The minimum direct gap, ionisation energy and electron affinity in this table come from PBEsol calculations in GPAW 26.7.0 and cover 12 films with (10-11) faces.

```
crystal          crystal structure             film  minimum direct gap (eV)  ionisation energy (eV)  electron affinity (eV)
Ti2O3(10-11)                  R-3c            4.2 Å                      0.3                   3.675                   3.396
BaGe3(10-11)              P6_3/mmc            3.8 Å                      0.6                   3.697                   3.166
SrZn2Sb2(10-11)              P-3m1           10.4 Å                      0.6                   4.194                   3.892
CaCd2Sb2(10-11)              P-3m1           10.6 Å                      0.7                   4.365                   3.896
Ge(10-11)                 P6_3/mmc  7.7 Å, H-capped                      0.9                   4.475                   3.561
Si(10-11)                      R-3  5.8 Å, H-capped                      1.5                   4.687                   3.560
B6As(10-11)                   R-3m            9.7 Å                      0.3                   5.458                   5.290
Lu2O3(10-11)                 P-3m1            8.1 Å                      3.4                   5.535                   2.179
Y2TeO6(10-11)                  R-3           14.7 Å                      2.9                   6.003                   3.132
TiZnO3(10-11)                  R-3            8.4 Å                      2.8                   6.738                   3.979
Al2O3(10-11)                  R-3c            7.9 Å                      3.8                   7.336                   3.573
TiO2(10-11)                 P6_222            3.9 Å                      2.7                   7.476                   4.778
```

I see a general tendency for a larger minimum direct gap to go with a higher ionisation energy. One case against the trend: for CaCd2Sb2(10-11) the minimum direct gap is 0.7 eV and the ionisation energy is 4.365 eV, for B6As(10-11) the minimum direct gap is 0.3 eV and the ionisation energy is 5.458 eV. The larger minimum direct gap here comes with the lower ionisation energy. The 6 crystals that contain oxygen have a mean ionisation energy of 6.127 eV. The others average 4.479 eV.